### Results: energy above the bulk and work function of sheets that contain tellurium

The table below lists the energy above the bulk and work function of 11 sheets that contain tellurium, as calculated with PBE+D3(BJ) in GPAW.

| crystal | form | energy above the bulk (J/m²) | work function (eV) |
|---|---|---|---|
| IrTe2 | 3 layers | 1.12 | 4.89 |
| Pt3Te2 | 3 layers | 0.80 | 3.77 |
| TaIrTe4 | 2 layers | 0.62 | 4.33 |
| TaGaTe4 | 3 layers | 0.54 | 4.90 |
| VAlTe4 | single layer | 0.53 | 4.90 |
| LaCeTe6 | single layer | 0.53 | 4.75 |
| ZrHfTe2Se2 | 4 layers | 0.50 | 4.95 |
| ZrHf2Te2Se4 | 2 layers | 0.46 | 4.98 |
| HfTeSe | single layer | 0.45 | 4.79 |
| HfTeS | 4 layers | 0.44 | 5.26 |
| SnTeS | 4 layers | 0.36 | 5.46 |

An inverse relation between work function and energy above the bulk is observed: a larger work function mostly goes with a lower energy above the bulk. A counterexample is TaGaTe4, whose work function (4.90 eV) is larger than that of HfTeSe (4.79 eV) but whose energy above the bulk (0.54 J/m²) is higher than the value for HfTeSe (0.45 J/m²). The work functions range from 3.77 eV for Pt3Te2 to 5.46 eV for SnTeS.